Here we look at 11 crystals of three elements. Their longitudinal speed of sound, bulk modulus, shear modulus and Debye temperature were calculated with PET-OMAD-S in UPET 0.3.1 and are given in the table.

| crystal | structure | longitudinal speed of sound (km/s) | bulk modulus (GPa) | shear modulus (GPa) | elastic Debye temperature (K) |
|---|---|---|---|---|---|
| Cd2PCl | R3m | 3.3 | 32.8 | 11.2 | 176 |
| Mg3CdTe4 | P-43m | 3.5 | 38.8 | 10.1 | 160 |
| Ca2SbCl | P3m1 | 3.7 | 30.0 | 8.5 | 176 |
| Pd2TeSe | P-6m2 | 3.9 | 119.1 | 13.8 | 157 |
| Y3AgIr2 | P-3m1 | 4.0 | 112.0 | 39.4 | 239 |
| Sc3NiPt2 | P-3m1 | 4.4 | 128.0 | 44.0 | 279 |
| TiTaCu2 | Pmmm | 4.6 | 149.3 | 52.4 | 309 |
| MgGeAs2 | I-42d | 4.6 | 55.0 | 24.6 | 278 |
| TiAlAu | half-Heusler | 5.2 | 133.6 | 64.8 | 354 |
| Hf3TiN4 | P4/mmm | 6.1 | 248.0 | 155.8 | 533 |
| Mg4SnN4 | P-43m | 7.5 | 116.3 | 76.1 | 624 |

Hf3TiN4 has the highest bulk modulus here, 248.0 GPa, while Ca2SbCl has the lowest bulk modulus, 30.0 GPa. As a rule of thumb for this table, the bulk modulus is higher in crystals whose shear modulus is higher. Y3AgIr2 and Pd2TeSe go against this. Although Y3AgIr2 has the higher shear modulus of the two, 39.4 GPa against 13.8 GPa, its bulk modulus is lower, 112.0 GPa against 119.1 GPa. We find a further case in Mg4SnN4 and Sc3NiPt2. With 76.1 GPa, the shear modulus of Mg4SnN4 is higher than the 44.0 GPa of Sc3NiPt2, yet the bulk modulus of Mg4SnN4, 116.3 GPa, is lower than that of Sc3NiPt2, 128.0 GPa. Averaged over the 3 crystals that contain titanium, the bulk modulus is 177.0 GPa. For the rest it is 79.0 GPa.